# Summary of density, formation energy and mean nearest-neighbour distance for crystals that contain titanium

The following table summarises density, formation energy and mean nearest-neighbour distance for 10 crystals that contain titanium. The values were computed in the unnamed plane-wave code at the PBEsol level.

| crystal | structure | density (g/cm³) | formation energy (eV/atom) | mean nearest-neighbour distance (Å) |
|---|---|---|---|---|
| ZrTi2TaN4 | C2/m | 8.61 | -1.704 | 2.12 |
| TiSiGe | P2/c | 5.62 | -0.584 | 2.54 |
| TiO | C2/m | 5.08 | -2.654 | 2.02 |
| Hf2TiVO8 | Cm | 6.25 | -3.069 | 1.89 |
| Ti4In2CO | P-3m1 | 6.50 | -1.098 | 2.31 |
| Zr2Ti3MoN6 | Cm | 6.83 | -1.633 | 2.11 |
| Ti2TaCo3 | Cm | 9.56 | -0.189 | 2.44 |
| Ti3Ag | P6_3/mmc | 6.31 | 0.083 | 2.81 |
| ZrTi3Si4Ge4 | C222 | 5.79 | -0.580 | 2.58 |
| TiMoSiC3 | P3m1 | 4.83 | 0.142 | 1.95 |

A clear connection between the density and the mean nearest-neighbour distance is not apparent in these data.